## Results for crystals that contain nickel: Fermi velocity and density of states at the Fermi level

The table below gives the Fermi velocity and density of states at the Fermi level of 12 crystals that contain nickel, as calculated with PBEsol in GPAW. The mean atomic mass is not a result of the calculations but follows directly from the formula.

| crystal | structure | mean Fermi velocity (×10⁵ m/s) | DOS at the Fermi level (states/eV per atom) | mean atomic mass (u) |
|---|---|---|---|---|
| HfTaNi2 | P4/mmm | 3.543 | 1.0 | 119.2 |
| NiRu | CsCl type | 4.227 | 1.1 | 79.9 |
| HfVNi2 | P4/mmm | 2.478 | 1.4 | 86.7 |
| MgNiTe2 | P-4m2 | 4.154 | 0.7 | 84.5 |
| NiSiN2 | P3m1 | 2.533 | 0.6 | 28.7 |
| NiSi | P6_3/mmc | 7.093 | 0.5 | 43.4 |
| ZnGa2Ni | P-3m1 | 8.025 | 0.5 | 65.9 |
| TiNi | P4/nmm | 2.062 | 1.2 | 53.3 |
| NiO | rock salt | 3.606 | 0.9 | 37.3 |
| NiS | rock salt | 6.993 | 0.6 | 45.4 |
| ScNi | CsCl type | 6.098 | 0.7 | 51.8 |
| CrNi | CsCl type | 3.432 | 1.2 | 55.3 |

Where the density of states at the Fermi level is higher, the Fermi velocity is mostly lower. Against this tendency, NiRu has a higher density of states at the Fermi level than NiSiN2 (1.1 states/eV per atom against 0.6 states/eV per atom) and still a higher Fermi velocity (4.227 ×10⁵ m/s against 2.533 ×10⁵ m/s).